**Bulk modulus, volume per atom and band gap for a set of crystals that contain nitrogen**

Listed below are the bulk modulus, volume per atom and band gap of 6 crystals that contain nitrogen, as calculated in VASP with r2SCAN+rVV10. Whereas the other quantities were calculated, the mean atomic mass is fixed by the chemical formula.

| crystal | structure | bulk modulus (GPa) | mean atomic mass (u) | volume per atom (Å³) | band gap (eV) |
|---|---|---|---|---|---|
| GaB5N6 | P-62m | 139 | 17.32 | 9.52 | 4.0 |
| ScN | NiAs type | 202 | 29.48 | 11.74 | 0.3 |
| Sc2GaInN4 | Cmmm | 205 | 41.31 | 11.26 | 1.0 |
| Fe4N | Pm-3m | 207 | 47.48 | 10.88 | 0.0 |
| InN | NiAs type | 177 | 64.41 | 12.93 | 0.0 |
| HfN | rock salt | 297 | 96.25 | 11.43 | 0.0 |

In most cases, a higher mean atomic mass is accompanied by a smaller band gap. The tendency does not hold for Sc2GaInN4 and ScN. The mean atomic mass is 41.31 u for Sc2GaInN4 and 29.48 u for ScN, but the band gap of Sc2GaInN4, 1.0 eV, is larger than the 0.3 eV of ScN.